### Table of effective hole mass, band gap, density and mean nearest-neighbour distance for crystals that contain arsenic

All values in the table were calculated with LDA in GPAW and give the effective hole mass, band gap, density and mean nearest-neighbour distance of 13 crystals that contain arsenic.

```
crystal,hole mass (mₑ),band gap (eV),density (g/cm³),mean nearest-neighbour distance (Å)
In4AsP3 (I-42m),0.1,0.35,5.15,2.5300
GaAs (wurtzite),0.1,0.45,5.38,2.4353
Al2GaBAs4 (P-42m),0.2,0.54,4.54,2.2413
Ba2Mg4Bi3As (Cm),0.1,0.55,5.82,2.9174
BaMg2BiAs (C2/m),0.2,0.60,5.41,2.8618
ScGaAsP (R3m),0.3,0.66,3.88,2.4257
Al4SbAs3 (Amm2),0.2,0.74,3.96,2.4663
Ga3AlAs4 (P-43m),0.1,0.79,4.98,2.4372
GaAl3As4 (P-43m),0.2,1.07,4.18,2.4393
NaMgAs (P4/nmm),0.3,1.07,3.10,2.7347
Al2GaAs3 (Imm2),0.2,1.32,4.31,2.4390
ZrRhAs (half-Heusler),0.4,1.36,8.29,2.5959
SbAsO4 (I4_1/a),1.0,2.06,6.14,1.8198
```

The density ranges from 3.10 g/cm³ for NaMgAs to 8.29 g/cm³ for ZrRhAs. No clear relation between mean nearest-neighbour distance and density appears in these data. LDA usually gives band gaps smaller than those measured. With LDA, volumes usually come out slightly too small and densities slightly too high.